**Crystals that contain oxygen compared by mean nearest-neighbour distance and band gap**

For 15 crystals that contain oxygen, the table gives mean nearest-neighbour distance and band gap. The values come from PBEsol+U calculations that I run in Quantum ESPRESSO. No calculation goes into the mean atomic mass. The formula fixes it. These calculations do not show whether all of these crystals can be made, and some of them exist only on paper.

| crystal | mean nearest-neighbour distance (Å) | band gap (eV) | mean atomic mass (u) |
|---|---|---|---|
| MgO (rock salt) | 2.11 | 4.6 | 20.15 |
| MgZnO2 (P4/mmm) | 2.12 | 1.9 | 30.42 |
| ZrTiO4 (I-4m2) | 1.98 | 2.6 | 33.85 |
| GeO2 (Fd-3m) | 1.72 | 2.9 | 34.88 |
| HfTi2GeO8 (P3) | 1.79 | 3.8 | 39.57 |
| CrRuO3 (R3c) | 1.97 | 0.0 | 40.21 |
| K2PdO2 (Immm) | 2.26 | 1.3 | 43.32 |
| AlIn2Cu3O6 (P-3m1) | 1.91 | 1.0 | 45.27 |
| BaTiO3 (P3m1) | 2.12 | 2.3 | 46.64 |
| HfTiO4 (I4_1/a) | 1.90 | 3.4 | 48.39 |
| GaIn2Cu3O6 (P-3m1) | 1.92 | 0.8 | 48.83 |
| SnO2 (Fd-3m) | 1.92 | 1.5 | 50.24 |
| SrYTaZnO6 (F-43m) | 2.13 | 2.8 | 51.89 |
| SrLaTaZnO6 (F-43m) | 2.14 | 3.1 | 56.89 |
| PbTiO3 (Amm2) | 2.01 | 2.1 | 60.61 |

The mean atomic mass tells you little about the band gap here. The two show no clear link in this table. Of all the crystals here, MgO comes out with the largest band gap (4.6 eV), while CrRuO3 has the smallest (0.0 eV).